This table gives calculated values of the mean nearest-neighbour distance, Poisson's ratio and density for 7 crystals that contain zinc, with every calculation done in LAMMPS 22 Jul 2025 at the Stillinger-Weber level.

```
crystal	structure	mean nearest-neighbour distance (Å)	Poisson's ratio	density (g/cm³)
ZnHgTeSe	Pmm2	2.5658	0.3369	7.0
Zn3Te2S	I-4m2	2.5157	0.3308	5.2
Zn6Cd2SeS7	Cm	2.3739	0.3114	4.5
ZnCd3Te2SeS	Pmm2	2.5659	0.2857	5.6
Zn3CdTeSe2S	Cm	2.4643	0.2993	5.3
ZnCd3Te3S	R3m	2.5682	0.3004	5.7
ZnCd2HgS4	P1	2.4397	0.2884	5.4
```

At 0.3369, the Poisson's ratio of ZnHgTeSe is the highest in the table, whereas ZnCd3Te2SeS has the lowest Poisson's ratio, with 0.2857. For these crystals, the Poisson's ratio and the mean nearest-neighbour distance vary without any clear connection to each other.